Here are lattice parameter b and volume per atom for 8 crystals of space group P2/m that contain tellurium. The calculations used PBEsol and were carried out in SIESTA 5.4.2. The column of mean atomic mass comes from the chemical formula alone.

```
crystal,b (Å),volume per atom (Å³),mean atomic mass (u)
VPtTe4,3.8421,25.16,126
Cd6Te5Se,4.1958,26.43,116
NaSbTeSe,4.2600,28.70,88
Pb6Te5Se,4.5380,33.02,163
Sn6Te5Se,4.4372,30.83,119
ScInTe2Se,3.8019,27.09,99
VMoTe4,3.5463,24.35,110
TaVTe4,3.6495,25.10,124
```

A larger volume per atom tends to go with a larger lattice parameter b. Compare ScInTe2Se with VPtTe4. The volume per atom of ScInTe2Se, 27.09 Å³, is larger than the 25.16 Å³ of VPtTe4. The lattice parameter b of ScInTe2Se, 3.8019 Å, is smaller than the 3.8421 Å of VPtTe4. This goes against the tendency. For the 5 crystals that contain selenium, the lattice parameter b averages 4.2466 Å. For all others it averages 3.6793 Å.